Table of density, Poisson's ratio and elastic constant C33: crystals that contain aluminium

This table holds density, Poisson's ratio and elastic constant C33 of 10 crystals that contain aluminium, all worked out by calculation in UPET with PET-MAD-S 1.6.

```
crystal       structure  density (g/cm³)  Poisson's ratio  C33 (GPa)
HfAl             P4/mmm            9.266            0.268     165.65
AlGa3Sb4          P-4m2            5.164            0.265      74.01
Al3In3Sb4As2       P3m1            4.908            0.290      96.04
Al2Ga2SbAs3        P3m1            4.603            0.254     138.49
AlBSbP             P3m1            4.053            0.234     217.46
AlInS3              R32            4.015            0.309     145.97
Sc3Al3Ga2N8        P3m1            4.006            0.316     277.62
Al3SbAs2           P3m1            3.896            0.262     126.81
AlBN2             P-4m2            3.400            0.214     535.69
Al2InP3            P3m1            3.265            0.274     148.25
```

No clear pattern links the Poisson's ratio to the elastic constant C33 among these crystals. Among the crystals, the 3 that contain indium average 0.291 in Poisson's ratio. The others average 0.259.